We calculated the density, formation energy and volume per atom of 8 crystals of space group I4/mcm with PET-OMat-S, using UPET. The results are listed below.

| crystal | density (g/cm³) | formation energy (eV/atom) | volume per atom (Å³) |
|---|---|---|---|
| Fe2B | 7.510 | −0.31 | 9.03 |
| W2Ge | 15.611 | 0.34 | 15.61 |
| W2Si | 14.873 | −0.14 | 14.73 |
| Th2In | 10.405 | −0.20 | 30.79 |
| Cr5SiB2 | 6.356 | −0.40 | 10.11 |
| Co2Rh | 9.196 | 0.39 | 13.29 |
| GaInSe2 | 5.303 | −0.50 | 26.81 |
| Co2B | 8.226 | −0.26 | 8.66 |

W2Ge has the highest density in the table, 15.611 g/cm³, and GaInSe2 has the lowest density, 5.303 g/cm³. Compared pair by pair, the crystal whose formation energy is higher usually has the higher density too. The tendency does not hold for Co2Rh and W2Si. Although Co2Rh has a higher formation energy (0.39 eV/atom against −0.14 eV/atom), its density of 9.196 g/cm³ is lower than the 14.873 g/cm³ of W2Si.